We calculated the distance to the site's neighbours and maximum atomic spin moment for 7 point defects in crystals that contain sulfur using PBE+D3(BJ) in VASP 6.6.1, and the results are gathered in the table.

\begin{tabular}{lrrrr}
\hline
crystal & crystal structure & defect & mean distance to neighbours (Å) & max. spin moment of an atom (μB) \\
\hline
TiSnS4 & P-3m1 & V-doped, cell of 24 atoms & 2.41 & 0.974 \\
VWS4 & P-6m2 & 6.25\% Br & 2.54 & 0.000 \\
VMoS4 & P-6m2 & 25\% As & 2.65 & 0.429 \\
VMoSe2S2 & P-6m2 & W-doped, +2.4\% biaxial strain in the (0001) plane, cell of 24 atoms & 2.43 & 0.871 \\
VW3S8 & P-6m2 & 11.1\% Bi & 2.69 & 0.719 \\
Sb2S3 & Pnma & Ti-doped, cell of 40 atoms & 2.51 & 0.718 \\
GaInS2 & P6\_3mc & Co-doped, cell of 32 atoms & 2.26 & 1.686 \\
\hline
\end{tabular}

Of all entries, VW3S8 with 11.1% Bi has the largest distance to the site's neighbours (2.69 Å) and Co-doped GaInS2 has the smallest distance to the site's neighbours (2.26 Å). Looking down the table, you will see that a smaller distance to the site's neighbours mostly comes with a larger maximum atomic spin moment, although not in every case. A case that breaks the pattern is VW3S8 with 11.1% Bi. Its maximum atomic spin moment of 0.719 μB is larger than the 0.000 μB of VWS4 with 6.25% Br, and yet its distance to the site's neighbours, at 2.69 Å, is larger than the 2.54 Å of VWS4 with 6.25% Br. If you separate out the 4 crystals that contain vanadium, their mean distance to the site's neighbours comes to 2.58 Å. The remaining crystals have a mean of 2.39 Å.